# Results for crystals of two elements: density and mean nearest-neighbour distance

For 6 crystals of two elements, we calculated the density and mean nearest-neighbour distance with r2SCAN+rVV10, using VASP. The results are collected in the table below. The mean atomic mass is not produced by the calculations but is fixed by the formula.

```
crystal            mean atomic mass (u)  density (g/cm³)  mean nearest-neighbour distance (Å)
PdBi2 (I4/mmm)                    174.8            11.74                               2.9649
VPt3 (Cu3Au type)                 159.0            17.92                               2.7523
ReTe2 (Pa-3)                      147.1            10.62                               2.6850
Hf3N2 (R3m)                       112.7            13.64                               2.2389
PdSe2 (P2_1/c)                     88.1             6.65                               2.4156
NbSi (Cmmm)                        60.5             6.36                               2.5930
```

At the top end of the mean nearest-neighbour distance values sits PdBi2 with 2.9649 Å. At the bottom end is Hf3N2 with 2.2389 Å. As a rule, though not a strict one, the mean atomic mass increases along with the mean nearest-neighbour distance. One departure concerns NbSi and Hf3N2. With 2.5930 Å, NbSi has a larger mean nearest-neighbour distance than Hf3N2 with 2.2389 Å, but its mean atomic mass is lower: 60.5 u compared with 112.7 u.